A table of surface energy, work function and band gap for films that contain sodium

The table below lists the surface energy, work function and band gap of 15 films that contain sodium, all calculated with PBE in CP2K 2026.2.

| crystal | crystal structure | film | surface energy (J/m²) | work function (eV) | band gap (eV) |
|---|---|---|---|---|---|
| NaInO2(10-10) | R-3m | 3.8 Å | 1.79 | 5.104 | 0.0 |
| NaCoO2(11-20) | R-3m | 7.3 Å | 1.59 | 3.209 | 0.0 |
| NaZnSb(100) | P4/nmm | 11.2 Å | 0.34 | 3.637 | 0.0 |
| Na2La2Sb2O(100) | Imm2 | 7.0 Å | 0.61 | 3.185 | 0.0 |
| NaLaGa8(010) | C2/m | 4.4 Å | 0.66 | 3.983 | 0.0 |
| NaLiGaH2(110) | I4mm | 8.5 Å | 0.21 | 2.283 | 0.0 |
| NaMo3Se3(0001) | P6_3/m | 11.3 Å | 0.89 | 4.457 | 0.0 |
| NaYZnN2(100) | I4mm | 5.3 Å | 1.32 | 3.366 | 0.0 |
| NaCo2AgO4(010) | C2/m | 4.3 Å | 1.32 | 3.927 | 0.0 |
| NaY2ScS4(010) | C2/m | 7.7 Å | 0.94 | 2.870 | 0.0 |
| NaNbS2(10-10) | P6_3/mmc | 14.8 Å | 1.21 | 4.194 | 0.0 |
| NaAlGe(100) | P4/nmm | 10.5 Å | 0.56 | 3.392 | 0.0 |
| NaSn2As2(11-20) | R-3m | 8.1 Å | 0.57 | 4.351 | 0.0 |
| Na3WMo2O6(100) | C2/m | 5.1 Å | 1.59 | 2.320 | 0.0 |
| NaScPd2(110) | P4/mmm | 4.6 Å | 0.84 | 3.159 | 0.0 |

- The table spans surface energy values from 0.21 J/m² for NaLiGaH2(110) up to 1.79 J/m² for NaInO2(10-10).
- No clear pattern connects work function with surface energy across the table.
- A similar work function does not guarantee a similar surface energy. For NaYZnN2(100) the values are 3.366 eV and 1.32 J/m², for NaAlGe(100) they are 3.392 eV and 0.56 J/m².
- On average, the surface energy is 1.38 J/m² for the 5 crystals that contain oxygen, and 0.75 J/m² for the others.